# Values of minimum optical phonon frequency and minimum direct gap for a set of crystals that contain fluorine

Here are 14 crystals that contain fluorine with their minimum optical phonon frequency and minimum direct gap, calculated with PBE+D3(BJ) using VASP 6.6.1.

| crystal | min. optical phonon at Γ (cm⁻¹) | minimum direct gap (eV) |
|---|---|---|
| Ti2BrN2F (Pmm2) | -132.4 | 0.597 |
| AlCuF4 (Cmmm) | -28.1 | 0.603 |
| TiBr2F2 (Cmmm) | 47.1 | 0.670 |
| CuAuO4F2 (C2) | 81.2 | 0.829 |
| BaBiS2F (P4/nmm) | -94.8 | 0.944 |
| LiBiNF (R3m) | 59.1 | 1.736 |
| PbF4 (I4/mmm) | 108.7 | 2.072 |
| LiSbNF (R3m) | 45.5 | 2.164 |
| LiAsNF (R3m) | 50.2 | 2.413 |
| SbOF (P2_1/c) | 47.0 | 2.973 |
| GeF4 (I4/mmm) | 119.9 | 4.008 |
| AlOF (Pmmn) | 217.9 | 5.587 |
| KNaF2 (R-3m) | 139.9 | 6.132 |
| MgF2 (CdI2 type) | 318.0 | 6.799 |

Where the minimum optical phonon frequency is higher, the minimum direct gap tends to be larger too. CuAuO4F2 doesn't follow this. Its minimum optical phonon frequency is higher than that of LiSbNF (81.2 cm⁻¹ against 45.5 cm⁻¹), yet its minimum direct gap, 0.829 eV, is smaller than the 2.164 eV of LiSbNF. In the series LiAsNF 50.2 cm⁻¹, LiSbNF 45.5 cm⁻¹, LiBiNF 59.1 cm⁻¹, only one element changes, moving down its group, but the minimum optical phonon frequency does not move in one direction. You will see some negative values among the phonon frequencies. Those are imaginary frequencies, and they mean the structure isn't stable in this form.